Calculated density of states near the Fermi level and formation energy of crystals that contain hafnium

Using PBEsol in SIESTA 5.4.2, we calculated the density of states near the Fermi level and formation energy of 8 crystals that contain hafnium, and the results are collected in the table below. The mean atomic mass in the table is not a calculated result, but follows directly from each formula.

```
crystal    structure  mean atomic mass (u)  DOS within 0.2 eV of the Fermi level (states/eV per atom)  formation energy (eV/atom)
HfTiV2Si4         Pm                  55.1                                                        0.6                       −0.62
HfCoSi2         Pmmm                  73.4                                                        0.6                       −0.46
Hf2TiN3       I4/mmm                  74.5                                                        0.3                       −2.14
Hf3VC4         Pm-3m                  79.3                                                        0.3                       −0.81
LaHfN2        P4/mmm                  86.4                                                        0.3                       −1.58
Hf3C2N        I4/mmm                  95.6                                                        0.2                       −1.48
HfTa3WC5        Imm2                  96.5                                                        0.3                       −0.64
LaHfCoAu        Amm2                 143.3                                                        0.8                       −0.22
```

The formation energy and the density of states near the Fermi level move together for most of these crystals, a higher formation energy generally coming with a higher density of states near the Fermi level. The comparison of Hf3C2N with Hf2TiN3 goes against the trend. With −1.48 eV/atom to −2.14 eV/atom, Hf3C2N has the higher formation energy, but with 0.2 states/eV per atom to 0.3 states/eV per atom, its density of states near the Fermi level is the lower of the two. No crystal in the table has a formation energy above that of LaHfCoAu, which comes to −0.22 eV/atom, and none falls below that of Hf2TiN3, at −2.14 eV/atom. A mean formation energy of −1.73 eV/atom for the 3 crystals that contain nitrogen compares with −0.55 eV/atom for all the others.